For 9 crystals that contain oxygen, the density and mean nearest-neighbour distance listed here come from calculations with PBE, carried out in VASP. Unlike the other columns, the mean atomic mass needs no calculation of this kind, since it comes straight from the formula.

```
crystal     structure  mean atomic mass (u)  density (g/cm³)  mean nearest-neighbour distance (Å)
CuBi2O4        I4/mmm                 77.93            9.149                               2.1994
ZrHf2NbO8          P2                 55.76            6.584                               2.0566
LuScIn2O6       P-3m1                 54.56            6.631                               2.1423
Pb2P2O7         Fd-3m                 53.49            7.638                               1.9630
Zr6HfGeO16         C2                 43.94            6.398                               1.9995
Zn3CuO4            Pm                 40.46            5.469                               1.9787
AlGa2InO6          Cm                 37.72            5.422                               1.8976
ZrCdB2O6          R-3                 32.12            4.701                               1.5582
MgO          P6_3/mmc                 20.15            2.954                               2.0306
```

The largest mean nearest-neighbour distance in the table belongs to CuBi2O4, at 2.1994 Å, while ZrCdB2O6 sits at the other end with 1.5582 Å. Broadly speaking, a higher mean atomic mass goes hand in hand with a larger mean nearest-neighbour distance in this table. The trend does not always hold. Pb2P2O7 has a higher mean atomic mass than MgO (53.49 u against 20.15 u), yet its mean nearest-neighbour distance is smaller: 1.9630 Å compared with 2.0306 Å.

With PBE, volumes are usually a bit larger than in measurements, so the resulting densities are slightly low.